## Crystals of three elements: band gaps

For 11 crystals of three elements, the table gives band gaps as calculated with GLLB-SC in GPAW 26.7.0. All structures come from an earlier relaxation with PBE, a different method. Unlike the other columns, the mean atomic mass comes from the formula, not from the calculations.

```
crystal  structure  band gap (eV)  mean atomic mass (u)
Ba2PbO4     I4/mmm            2.5                    78
Zn4TeS3         Cm            1.6                    61
CdZnS2       P-4m2            2.6                    60
Sr2ZnS3       Pnma            4.2                    56
CaWO4       I4_1/a            6.3                    48
Zn5CdO6       P3m1            1.4                    45
ZnGeO3         R-3            4.0                    37
NaIO4       I4_1/a            4.6                    36
NaNbO3         R3m            4.6                    33
NaNbO3         R-3            6.7                    33
MgGeO3         R-3            6.3                    29
```

As a rule, a larger band gap goes with a lower mean atomic mass in this table. Against the trend, the mean atomic mass of CdZnS2 (60 u) is higher than that of Zn5CdO6 (45 u), even though the band gap of CdZnS2 is larger, 2.6 eV against 1.4 eV. A mean band gap of 2.8 eV belongs to the 5 crystals that contain zinc. For the remaining crystals it is 5.2 eV. Looking at the band gap alone, the range runs from 1.4 eV for Zn5CdO6 to 6.7 eV for NaNbO3 (R-3).